Computed outward shift of the neighbours and gap between filled and empty levels for a set of point defects in crystals that contain fluorine

Listed below are 9 point defects in crystals that contain fluorine, each with its outward shift of the neighbours and gap between filled and empty levels as calculated with r2SCAN in VASP.

```json
[
  {"crystal": "BaClF", "crystal structure": "P4/nmm", "defect": "Ba vacancy, cell of 23 atoms", "mean outward shift of neighbours (Å)": 0.224, "gap between filled and empty levels (eV)": 0.000},
  {"crystal": "CsRbKCrF6", "crystal structure": "F-43m", "defect": "Rb vacancy, cell of 39 atoms", "mean outward shift of neighbours (Å)": 0.170, "gap between filled and empty levels (eV)": 0.000},
  {"crystal": "RbCdF3", "crystal structure": "cubic perovskite", "defect": "Cd vacancy, cell of 39 atoms", "mean outward shift of neighbours (Å)": 0.125, "gap between filled and empty levels (eV)": 0.000},
  {"crystal": "PbF2", "crystal structure": "Pnma", "defect": "F vacancy (4-fold site), cell of 23 atoms", "mean outward shift of neighbours (Å)": -0.060, "gap between filled and empty levels (eV)": 0.417},
  {"crystal": "K2NaAlF6", "crystal structure": "Fm-3m", "defect": "F vacancy, cell of 39 atoms", "mean outward shift of neighbours (Å)": -0.011, "gap between filled and empty levels (eV)": 1.584},
  {"crystal": "AlF3", "crystal structure": "ReO3 type", "defect": "F vacancy, cell of 31 atoms", "mean outward shift of neighbours (Å)": -0.029, "gap between filled and empty levels (eV)": 1.853},
  {"crystal": "Cs2SiF6", "crystal structure": "Fm-3m", "defect": "F vacancy, cell of 35 atoms", "mean outward shift of neighbours (Å)": -0.038, "gap between filled and empty levels (eV)": 2.121},
  {"crystal": "K3SiF7", "crystal structure": "P4/mbm", "defect": "F vacancy (3-fold site), cell of 43 atoms", "mean outward shift of neighbours (Å)": -0.111, "gap between filled and empty levels (eV)": 2.357},
  {"crystal": "TlAgGeF6", "crystal structure": "F-43m", "defect": "Ag-on-Tl antisite, cell of 36 atoms", "mean outward shift of neighbours (Å)": -0.133, "gap between filled and empty levels (eV)": 3.254}
]
```

Where the gap between filled and empty levels is larger, the outward shift of the neighbours is usually smaller. One exception is the F vacancy in AlF3: its gap between filled and empty levels is larger than that of the F vacancy in PbF2 (1.853 eV against 0.417 eV), yet its outward shift of the neighbours, -0.029 Å, is larger than that of the F vacancy in PbF2, -0.060 Å.